The table below lists 11 films with (100) faces. For each crystal it gives the density of states near the Fermi level and work function. All values were calculated with r2SCAN+rVV10 in the unnamed plane-wave code. Keep in mind how the structures were prepared. They were relaxed earlier with PBEsol.

```
crystal        crystal structure                     film  DOS within 0.2 eV of the Fermi level (states/eV per atom)  work function (eV)
VO2(100)                P4_2/mnm                    9.1 Å                                                       0.32                 6.0
TiNbO4(100)                I-4m2                    3.9 Å                                                       0.33                 3.8
Co2NiSi6(100)             I4/mmm                    5.6 Å                                                       0.40                 4.9
CaCo2P2(100)              I4/mmm                    7.6 Å                                                       0.48                 4.2
SrYCoO4(100)                I4mm                    5.5 Å                                                       0.50                 3.3
CoNiSi2(100)                P2_1                    8.8 Å                                                       0.53                 5.1
MgMnGe(100)               P4/nmm                    3.8 Å                                                       0.59                 4.0
ThFe2SiC(100)               Cmcm                    3.9 Å                                                       0.77                 4.1
Co4Pd3(100)                    –  10 Å, Pd at the surface                                                       0.82                 4.6
Co4Pd2Pt(100)                  –  10 Å, Pt at the surface                                                       0.83                 5.2
LaFeSi(100)               P4/nmm                   10.1 Å                                                       1.12                 3.2
```

The density of states near the Fermi level does not rise or fall in any clear way with the work function. For these crystals, the two seem unrelated. The table contains 3 crystals that contain oxygen. For these, the mean density of states near the Fermi level comes to 0.38 states/eV per atom. For all others it comes to 0.69 states/eV per atom. Let us start with the density of states near the Fermi level. LaFeSi(100) has the highest density of states near the Fermi level in the table, at 1.12 states/eV per atom. VO2(100) has the lowest, at 0.32 states/eV per atom.